We ran PBEsol calculations in the unnamed plane-wave code on 11 crystals that contain nitrogen, and the table shows the resulting Poisson's ratio, Debye temperature and density of states near the Fermi level.

\begin{tabular}{lrrrr}
\hline
crystal & structure & Poisson's ratio & elastic Debye temperature (K) & DOS within 0.2 eV of the Fermi level (states/eV per atom) \\
\hline
Ta2WCN2 & P3m1 & 0.219 & 614.7 & 0.113 \\
Hf4CN3 & I4/mmm & 0.226 & 532.9 & 0.261 \\
V3CN2 & Amm2 & 0.273 & 828.1 & 0.288 \\
HfTi2CN2 & P-3m1 & 0.215 & 712.1 & 0.332 \\
Zr2MoC2N & P3m1 & 0.241 & 690.3 & 0.370 \\
Nb4Si2CN & P-3m1 & 0.298 & 539.8 & 0.404 \\
VMo3N4 & P-3m1 & 0.237 & 819.0 & 0.419 \\
TiNb2CN2 & P3m1 & 0.275 & 721.9 & 0.429 \\
TaAlCN & P3m1 & 0.324 & 460.3 & 0.486 \\
HfMnN2 & P3m1 & 0.343 & 461.3 & 0.754 \\
Zr2TiN & P6\_3/mmc & 0.287 & 439.3 & 0.900 \\
\hline
\end{tabular}

Looking at the density of states near the Fermi level, the values span from 0.113 states/eV per atom for Ta2WCN2 to 0.900 states/eV per atom for Zr2TiN. Sorting the table by Poisson's ratio shows the density of states near the Fermi level mostly rising with it, so crystals with a higher Poisson's ratio usually have a higher density of states near the Fermi level. The tendency does not hold for Hf4CN3 and HfTi2CN2. Although the Poisson's ratio of Hf4CN3 is higher (0.226 against 0.215), its density of states near the Fermi level is lower than that of HfTi2CN2 (0.261 states/eV per atom against 0.332 states/eV per atom). The 8 crystals that contain carbon have a mean density of states near the Fermi level of 0.335 states/eV per atom, while the others average 0.691 states/eV per atom.